## The distance to the site's neighbours and gap between filled and empty levels of point defects in crystals that contain oxygen

This section treats 9 point defects in crystals that contain oxygen. The table gives their distance to the site's neighbours and gap between filled and empty levels, each computed with r2SCAN in VASP 6.6.1.

```
crystal    crystal structure                      defect  mean distance to neighbours (Å)  gap between filled and empty levels (eV)
RbIO3                    R3m                      25% Ba                             3.11                                       0.0
MgCO3                   R-3c  Cd-doped, cell of 40 atoms                             2.27                                       5.4
Ba2HfTiO6              Fm-3m  Ga-doped, cell of 40 atoms                             2.06                                       0.0
Na3SbO4                 P2/c                     12.5% N                             2.02                                       1.4
MgZnO2                    Cm                    16.7% Cu                             1.97                                       0.5
Mg2SiGeO6                 R3  Ga-doped, cell of 40 atoms                             1.97                                       0.0
WO3                   P4/ncc                     8.33% N                             1.81                                       0.0
CdO              zinc blende  Al-doped, cell of 32 atoms                             1.79                                       0.0
ZrGeO4                I4_1/a  Si-doped, cell of 24 atoms                             1.66                                       4.6
```

The data reveal no systematic link between the distance to the site's neighbours and the gap between filled and empty levels. RbIO3 with 25% Ba shows the largest distance to the site's neighbours in the table (3.11 Å), while Si-doped ZrGeO4 shows the smallest (1.66 Å).